Using PBE in CP2K 2026.2, we calculated the change in volume per atom and distance to the site's neighbours of 15 point defects in crystals that contain nickel, and the results are collected in the table below.

| crystal | crystal structure | defect | change in volume (%) | mean distance to neighbours (Å) |
|---|---|---|---|---|
| SrNi2As2 | I4/mmm | 25% P, +3% biaxial strain in the (001) plane | −2.16 | 2.238 |
| TiAlCoNi | P4mm | 25% W | −2.16 | 2.758 |
| LaNi2As2 | P4/nmm | 25% Si | −1.24 | 2.419 |
| LuNi2B2C | I4/mmm | 25% N | −0.52 | 1.344 |
| Al4Ni3Pt | R3 | 6.25% Ga | 0.18 | 2.722 |
| Ni5Te8 | P-3m1 | Zn-doped, cell of 26 atoms | 0.69 | 2.768 |
| NiIrAs | P4/nmm | 12.5% Cu | 0.75 | 2.636 |
| Hf3Ni2Si3 | Cmcm | 16.7% Ge | 0.97 | 2.482 |
| TiNiSi2 | P4/mmm | Sc-doped, cell of 32 atoms | 1.19 | 2.684 |
| NiAsSe | P2_13 | Te-doped, cell of 24 atoms | 1.79 | 2.578 |
| Al3Ni | Cmmm | 25% Pd | 2.18 | 2.778 |
| CoNi4Si10 | I4/mmm | 10% As | 3.07 | 2.637 |
| NiPtSi2 | Pmn2_1 | 12.5% In | 4.23 | 2.719 |
| Ni3PdSi4 | Pm | 12.5% In | 4.50 | 2.678 |
| AlTlNi6N2 | P4/mmm | 16.7% Zn | 6.47 | 2.080 |

No crystal in the table has a distance to the site's neighbours above that of Al3Ni with 25% Pd, which comes to 2.778 Å, and none falls below that of LuNi2B2C with 25% N, at 1.344 Å. Knowing the distance to the site's neighbours of a crystal in this table tells one little about its change in volume per atom. TiAlCoNi with 25% W (2.758 Å) and NiPtSi2 with 12.5% In (2.719 Å) are a near match in distance to the site's neighbours. In change in volume per atom, however, they stand well apart, at −2.16 % and 4.23 %.